# Calculated maximum shift of a host atom, gap between filled and empty levels and outward shift of the neighbours of point defects in crystals that contain indium

Using VASP with PBE+D3(BJ), we obtained the maximum shift of a host atom, gap between filled and empty levels and outward shift of the neighbours of 17 point defects in crystals that contain indium, listed below.

```
crystal     crystal structure                                                     defect  max. shift of a host atom (Å)  gap between filled and empty levels (eV)  mean outward shift of neighbours (Å)
In4TeSeS2                P3m1           S-on-Te antisite (site 1 of 2), cell of 48 atoms                           0.11                                      0.18                                 -0.11
GaIn3Se4                 P3m1                 Se vacancy (site 1 of 4), cell of 31 atoms                           0.27                                      0.41                                 -0.27
In4TeSe2S                 R3m                                S vacancy, cell of 31 atoms                           0.28                                      0.37                                 -0.28
Ga3InSeS3                P3m1          In-on-Ga antisite (site 1 of 3), cell of 32 atoms                           0.25                                      1.11                                  0.13
In2SeS                  P-3m1  S-on-In antisite (next to 1 In and 3 S), cell of 32 atoms                           0.68                                      0.00                                  0.03
InS                     P-6m2                 In vacancy (site 1 of 2), cell of 31 atoms                           1.52                                      0.00                                 -0.38
GaInSe2                 P-6m2                Se vacancy (next to 3 Ga), cell of 31 atoms                           0.43                                      0.28                                 -0.11
Ga7InSe8                   Cm                 Ga vacancy (site 2 of 7), cell of 31 atoms                           1.12                                      0.00                                 -0.56
GaInTeSe                P-6m2                        Ga-on-In antisite, cell of 32 atoms                           0.21                                      0.00                                 -0.13
Ga2In2SeS3               P3m1        In vacancy (next to 1 Ga and 3 S), cell of 31 atoms                           1.69                                      0.00                                 -0.38
GaIn3Se3S                P3m1                         Se-on-S antisite, cell of 32 atoms                           0.03                                      0.38                                  0.03
In4Se3S                  P3m1           S-on-Se antisite (site 3 of 3), cell of 32 atoms                           0.03                                      0.45                                 -0.03
Ga2In2Se3S               P3m1                                S vacancy, cell of 31 atoms                           0.08                                      0.19                                 -0.07
GaIn3Se2S2               P3m1           S-on-Se antisite (site 2 of 2), cell of 32 atoms                           0.03                                      0.53                                 -0.02
GaInS2                  P-6m2                 S vacancy (next to 3 In), cell of 31 atoms                           0.23                                      0.64                                 -0.23
InSbTe2Se                 R3m                Te vacancy (next to 3 In), cell of 34 atoms                           0.29                                      0.00                                  0.28
InTe                 P6_3/mmc                        Te-on-In antisite, cell of 32 atoms                           1.74                                      0.00                                  0.32
```

Crystals with a larger maximum shift of a host atom tend to have a smaller gap between filled and empty levels. For the Se vacancy in GaInSe2 and the Ga-on-In antisite in GaInTeSe the pattern is reversed: the Se vacancy in GaInSe2 leads in maximum shift of a host atom (0.43 Å against 0.21 Å), yet its gap between filled and empty levels is larger (0.28 eV against 0.00 eV). Another counterexample comes from the In-on-Ga antisite in Ga3InSeS3 and the Se-on-S antisite in GaIn3Se3S. Although the In-on-Ga antisite in Ga3InSeS3 shows the larger maximum shift of a host atom of the two, at 0.25 Å against 0.03 Å, its gap between filled and empty levels is larger, with 1.11 eV for the In-on-Ga antisite in Ga3InSeS3 and 0.38 eV for the Se-on-S antisite in GaIn3Se3S.